**The outward shift of the neighbours, maximum shift of a host atom and defect formation energy of gallium vacancies**

This section records the outward shift of the neighbours, maximum shift of a host atom and defect formation energy calculated for 17 gallium vacancies. All values came from PBE+D3(BJ) calculations carried out in GPAW.

| crystal | crystal structure | defect | mean outward shift of neighbours (Å) | max. shift of a host atom (Å) | defect formation energy (eV) |
|---|---|---|---|---|---|
| GaSe | P6_3/mmc | Ga vacancy, cell of 31 atoms | −0.63 | 1.7 | 1.35 |
| Ga2TeSe | P-6m2 | Ga vacancy (next to 1 Ga and 3 Te), cell of 31 atoms | −0.50 | 0.9 | 1.71 |
| Ga4Te2SeS | P3m1 | Ga vacancy (site 1 of 4), cell of 31 atoms | −0.58 | 1.2 | 1.84 |
| GaTlGe2Te2 | R3m | Ga vacancy, cell of 23 atoms | −0.46 | 0.7 | 1.92 |
| GaIn3Se3S | P3m1 | Ga vacancy, cell of 31 atoms | −0.55 | 1.2 | 2.19 |
| Ga3InTe2S2 | P3m1 | Ga vacancy (site 2 of 3), cell of 31 atoms | −0.33 | 0.9 | 2.20 |
| GaIn3Se4 | P3m1 | Ga vacancy, cell of 31 atoms | −0.54 | 1.2 | 2.27 |
| Ga3InSe4 | P3m1 | Ga vacancy (site 1 of 3), −1% biaxial strain in the (0001) plane, cell of 31 atoms | −0.47 | 0.8 | 2.49 |
| Ga4Se3S | P3m1 | Ga vacancy (site 4 of 4), cell of 31 atoms | −0.48 | 0.9 | 2.51 |
| Ga2InSe3 | P3m1 | Ga vacancy (site 1 of 4), cell of 35 atoms | −0.59 | 1.2 | 2.67 |
| Ga4TeSeS2 | P3m1 | Ga vacancy (site 2 of 4), cell of 31 atoms | 0.01 | 0.4 | 2.78 |
| Ga2SeS | P-3m1 | Ga vacancy (next to 1 Ga and 3 Se), cell of 31 atoms | 0.18 | 1.3 | 2.92 |
| GaInSeS | P-6m2 | Ga vacancy, cell of 31 atoms | 0.04 | 0.6 | 3.01 |
| Ga3InS4 | P3m1 | Ga vacancy (site 2 of 3), cell of 31 atoms | 0.06 | 1.0 | 3.46 |
| Ga4SeS3 | P3m1 | Ga vacancy (site 3 of 4), cell of 31 atoms | 0.02 | 0.9 | 3.47 |
| GaS | P6_3/mmc | Ga vacancy, +1% biaxial strain in the (0001) plane, cell of 31 atoms | 0.03 | 0.9 | 3.48 |
| GaP | zinc blende | Ga vacancy, cell of 31 atoms | −0.19 | 0.2 | 3.72 |

The largest outward shift of the neighbours in the table was that of the Ga vacancy in Ga2SeS (0.18 Å), and the smallest was that of the Ga vacancy in GaSe (−0.63 Å). The table showed a tendency for the outward shift of the neighbours to be larger in crystals where the defect formation energy was higher. One exception was the Ga vacancy in Ga2InSe3, whose defect formation energy of 2.67 eV was higher than the 1.92 eV of the Ga vacancy in GaTlGe2Te2, while its outward shift of the neighbours, −0.59 Å, was smaller than that of the Ga vacancy in GaTlGe2Te2, −0.46 Å.